Table of net spin moment per atom, volume per atom and band gap on the k-point mesh for crystals that contain oxygen

This table gives the net spin moment per atom, volume per atom and band gap on the k-point mesh of 15 crystals that contain oxygen, as obtained from PBE+U calculations carried out in VASP. Zero stands for any gap under 0.1 eV.

| crystal | structure | net moment per atom (μB) | volume per atom (Å³) | gap on the k-point mesh (eV) |
|---|---|---|---|---|
| ZrNb2CoO8 | P2 | 0.2 | 12.09 | 2.55 |
| Sr6MnRu2O12 | C2/m | 0.4 | 14.19 | 0.00 |
| V2Al2In2O9 | Pbam | 0.1 | 12.14 | 1.17 |
| CrAgMo2O8 | C2/c | 0.0 | 11.93 | 1.45 |
| Cr3Ni2O8 | Cmc2_1 | 0.2 | 10.66 | 0.70 |
| CrTlMo2O8 | P-3m1 | 0.2 | 18.11 | 3.23 |
| Co2Re6PbO18 | R-3m | 0.1 | 13.69 | 0.00 |
| Li3Fe4NiO8 | C2/m | 0.4 | 9.45 | 1.89 |
| Cr4Sb2O11 | C2/m | 0.5 | 11.77 | 0.00 |
| Cs4CrO4 | C2/c | 0.2 | 25.65 | 1.56 |
| Mn4Tl2O9 | C2/m | 0.8 | 13.53 | 0.00 |
| Ba3V2IrO9 | P6_3/mmc | 0.0 | 13.38 | 0.00 |
| Na2Co5Si4O14 | P-1 | 0.1 | 12.16 | 2.59 |
| LiScV2O7 | C2 | 0.0 | 13.49 | 3.02 |
| Na2Gd2Ti3O10 | I4/mmm | 0.8 | 12.38 | 1.95 |

For these crystals, the band gap on the k-point mesh and the net spin moment per atom appear to vary independently of each other. Calculations of this kind do not show whether all of these crystals can be made, and some of them exist only on paper.